### Data on crystals with the Heusler structure: lattice parameter a, elastic constant C12 and density

All lattice parameter a, elastic constant C12 and density values for the 10 crystals with the Heusler structure below were calculated in SIESTA at the PBEsol level.

```json
[
  {"crystal": "CsLi2Sb", "a (Å)": 7.596, "C12 (GPa)": 4, "density (g/cm³)": 4.070},
  {"crystal": "RbLi2Sb", "a (Å)": 7.354, "C12 (GPa)": 9, "density (g/cm³)": 3.692},
  {"crystal": "Li2LaPb", "a (Å)": 7.065, "C12 (GPa)": 22, "density (g/cm³)": 6.780},
  {"crystal": "NaLi2As", "a (Å)": 6.400, "C12 (GPa)": 24, "density (g/cm³)": 2.833},
  {"crystal": "LaMg2Ag", "a (Å)": 7.160, "C12 (GPa)": 39, "density (g/cm³)": 5.345},
  {"crystal": "Lu2MgAl", "a (Å)": 7.101, "C12 (GPa)": 51, "density (g/cm³)": 7.441},
  {"crystal": "Lu2MgGa", "a (Å)": 7.043, "C12 (GPa)": 54, "density (g/cm³)": 8.442},
  {"crystal": "Lu2MgIn", "a (Å)": 7.261, "C12 (GPa)": 55, "density (g/cm³)": 8.487},
  {"crystal": "Li2CuSb", "a (Å)": 6.253, "C12 (GPa)": 63, "density (g/cm³)": 5.412},
  {"crystal": "TiInCu2", "a (Å)": 6.178, "C12 (GPa)": 125, "density (g/cm³)": 8.163}
]
```

The elastic constant C12 is highest for TiInCu2, at 125 GPa, and lowest for CsLi2Sb, at 4 GPa. The density and the elastic constant C12 tend to rise together: where the density is higher, the elastic constant C12 is mostly higher too. CsLi2Sb and NaLi2As go against this: CsLi2Sb has the higher density of the two (4.070 g/cm³ against 2.833 g/cm³), yet its elastic constant C12 is lower (4 GPa against 24 GPa). The elastic constant C12 increases step by step along the series Lu2MgAl 51 GPa, Lu2MgGa 54 GPa, Lu2MgIn 55 GPa. Averaged over the 5 entries that contain lithium, the elastic constant C12 is 24 GPa, compared with 65 GPa for the rest.